**Table of minimum direct gaps for crystals of three elements**

The minimum direct gaps shown for these 12 crystals of three elements come from mBJ calculations run in VASP. Structural relaxation preceded these calculations and used PBE. Unlike the other columns, the mean atomic mass follows directly from the formula.

```
crystal   structure  minimum direct gap (eV)  mean atomic mass (u)
KFeTe2         C2/c                     0.79                  87.5
KAuO2          Cmcm                     3.00                  67.0
Zn2HgO3          Cm                     0.94                  63.2
Ga4PN3        P-43m                     0.71                  44.0
SnSe2O6        Pa-3                     4.36                  41.4
Sc4InN5      I4/mmm                     1.24                  36.5
In2Si2O7       C2/m                     4.81                  36.2
KNbO3           R3m                     4.03                  36.0
Al5AgS8       F-43m                     1.94                  35.7
NaPS3          C2/m                     3.06                  30.0
LiScF4         R-3m                     6.81                  21.3
NaLiC2         C2/c                     4.95                  13.5
```

The minimum direct gap mostly falls as the mean atomic mass rises across the table. One exception is SnSe2O6. It has a higher mean atomic mass than Al5AgS8, 41.4 u against 35.7 u, but a larger minimum direct gap, 4.36 eV against 1.94 eV. The tendency also fails for In2Si2O7 compared with NaPS3. Although In2Si2O7 has a higher mean atomic mass, 36.2 u against 30.0 u, its minimum direct gap is larger: 4.81 eV against 3.06 eV. The mean atomic mass hardly separates In2Si2O7 from Al5AgS8 (36.2 u against 35.7 u), while the minimum direct gap does (4.81 eV against 1.94 eV).